Each row of the table is one of 21 films that contain mercury. The columns give the ionisation energy, minimum direct gap and electron affinity. All entries were obtained with HSE06 in VASP. Before these calculations, all structures were relaxed with r2SCAN.

| crystal | crystal structure | film | ionisation energy (eV) | minimum direct gap (eV) | electron affinity (eV) |
|---|---|---|---|---|---|
| ZnHgTeSe(11-20) | P3m1 | 4.3 Å | 6.114 | 2.9 | 3.232 |
| HgTe(10-10) | wurtzite | 15.9 Å | 5.284 | 0.7 | 4.546 |
| GaHgSbTe(11-20) | R3m | 11.1 Å | 5.147 | 1.2 | 3.918 |
| HgSe(11-20) | wurtzite | 8.9 Å | 5.954 | 1.5 | 4.410 |
| Ag2HgGeSe4(100) | I-42m | 5.9 Å | 6.274 | 2.0 | 4.323 |
| HgCdTe2(11-20) | R3m | 7.0 Å | 5.527 | 1.7 | 3.816 |
| ZnHgS2(10-10) | P6_3mc | 3.4 Å | 6.019 | 2.4 | 3.658 |
| Hg5TeSe4(100) | I-4m2 | 6.6 Å | 5.605 | 1.3 | 4.347 |
| Zn2CdHg3Te6(010) | Cm | 6.7 Å | 5.873 | 2.3 | 3.574 |
| ZnHg4Te5(11-20) | R3m | 4.5 Å | 5.556 | 2.1 | 3.454 |
| ZnHg2Te3(010) | Imm2 | 20.6 Å | 5.365 | 1.0 | 4.341 |
| ZnHgSeS(11-20) | R3m | 6.0 Å | 6.261 | 2.3 | 3.959 |
| ZnCd2Hg3Te3S3(010) | Cm | 13.0 Å | 5.793 | 1.3 | 4.473 |
| ZnHgSe2(11-20) | P3m1 | 8.3 Å | 6.208 | 2.1 | 4.136 |
| HgS(110) | zinc blende | 10.4 Å | 6.097 | 1.3 | 4.759 |
| CdHg4S5(100) | Imm2 | 6.2 Å | 6.186 | 1.9 | 4.299 |
| Zn4HgTe5(11-20) | R3m | 8.7 Å | 5.655 | 2.2 | 3.491 |
| CdHgSeS(11-20) | P3m1 | 4.2 Å | 6.354 | 2.7 | 3.634 |
| CdHgTeS(11-20) | P3m1 | 8.7 Å | 6.028 | 1.9 | 4.145 |
| BeCdHgSe3(11-20) | P3m1 | 6.1 Å | 6.254 | 2.3 | 3.931 |
| MgHg2Te2S(11-20) | P3m1 | 8.9 Å | 5.903 | 1.8 | 4.054 |

The electron affinity and the minimum direct gap tend to move in opposite directions. This holds for most entries. Ag2HgGeSe4(100) and GaHgSbTe(11-20) go against this tendency. Ag2HgGeSe4(100) has the larger electron affinity, 4.323 eV against 3.918 eV. Yet its minimum direct gap is larger, 2.0 eV against 1.2 eV.